I've put the formation energy and minimum direct gap of 8 crystals that contain selenium into the table below. The figures come from PBE calculations run in CP2K 2026.2. The mean atomic masses come straight from the chemical formulae rather than from the calculations.

| crystal | structure | mean atomic mass (u) | formation energy (eV/atom) | minimum direct gap (eV) |
|---|---|---|---|---|
| Li6Hf2Se7 | C2/c | 63 | -1.2780 | 1.569 |
| Zn2Cd2SeS3 | P3m1 | 66 | -0.7264 | 1.109 |
| Zn6Hg2SeS7 | P3m1 | 69 | -0.6016 | 0.731 |
| Sc2GaInSe6 | R3 | 75 | -0.9959 | 0.432 |
| ZrSe2 | Pca2_1 | 83 | -1.2386 | 0.845 |
| ZnCd7Se8 | P3m1 | 93 | -0.6601 | 0.509 |
| Zn3Cd4Te6Se | R3m | 106 | -0.5788 | 0.420 |
| SnPb4SeS4 | R3m | 115 | -0.5444 | 0.165 |

The table suggests that the formation energy tends to be lower in crystals whose minimum direct gap is larger, at least as a rule. The trend breaks down for Zn6Hg2SeS7 and Sc2GaInSe6. Although Zn6Hg2SeS7 has the larger minimum direct gap of the two (0.731 eV and 0.432 eV), its formation energy is higher than that of Sc2GaInSe6 (-0.6016 eV/atom and -0.9959 eV/atom). The formation energy ranges from -1.2780 eV/atom for Li6Hf2Se7 up to -0.5444 eV/atom for SnPb4SeS4.